Results for volume per atom and density of crystals that contain cobalt

The table lists the volume per atom and density of 11 crystals that contain cobalt, as calculated with EAM in LAMMPS. Unlike the other columns, the mean atomic mass follows directly from the formula.

| crystal | mean atomic mass (u) | volume per atom (Å³) | density (g/cm³) |
|---|---|---|---|
| Al5CoNi4 (P4/m) | 42.9 | 11.430 | 6.227 |
| FeCo2 (C2/m) | 57.9 | 11.244 | 8.551 |
| FeCo3 (P4/mmm) | 58.2 | 11.262 | 8.575 |
| Fe5Co4Pd (P4/m) | 62.1 | 11.684 | 8.831 |
| Fe3CoNi7Pd (Pmm2) | 62.0 | 11.505 | 8.946 |
| Fe8Co7Pt (P4/mmm) | 65.9 | 11.443 | 9.563 |
| CoAg (NiAs type) | 83.4 | 14.296 | 9.687 |
| Fe5Co6Pt (Pmmm) | 69.0 | 11.374 | 10.073 |
| CoPd (NiAs type) | 82.7 | 13.176 | 10.420 |
| CoPd (P-3m1) | 82.7 | 13.172 | 10.423 |
| FeCo2Ni4Pt (P-4m2) | 75.4 | 11.287 | 11.100 |

A tendency is seen for the volume per atom to rise with the mean atomic mass: a higher mean atomic mass mostly goes with a larger volume per atom. Against the trend, a higher mean atomic mass is found for FeCo2Ni4Pt than for Fe3CoNi7Pd (75.4 u and 62.0 u), whereas the volume per atom of FeCo2Ni4Pt is smaller: 11.287 Å³, compared with 11.505 Å³. Averaged over the 7 crystals that contain iron, the volume per atom is 11.400 Å³, while the remaining crystals average 13.018 Å³.